**Results for crystals that contain hafnium: bulk modulus, density and elastic constant C33**

The table below lists the bulk modulus, density and elastic constant C33 of 7 crystals that contain hafnium, calculated with PET-MAD-S 1.6+D3(BJ) in UPET.

| crystal | structure | bulk modulus (GPa) | density (g/cm³) | C33 (GPa) |
|---|---|---|---|---|
| HfTiS4 | I-4 | 15.8 | 3.747 | 28.10 |
| ZrHfSe4 | P-3m1 | 31.8 | 6.420 | 31.25 |
| ZrHf2Se3S3 | P3m1 | 33.2 | 6.030 | 31.95 |
| ZrHfTi2S8 | P3m1 | 41.2 | 4.136 | 46.09 |
| CaHfS3 | R32 | 76.5 | 4.530 | 118.88 |
| NaLiHfMoO6 | R3 | 99.1 | 5.837 | 194.36 |
| HfSiC2 | P3m1 | 174.4 | 7.383 | 394.27 |

There was no exception: listing the crystals by bulk modulus listed them by elastic constant C33 as well. We split the table into the 4 crystals that contain sulfur and the rest. Their mean bulk moduli were 41.7 GPa and 101.8 GPa.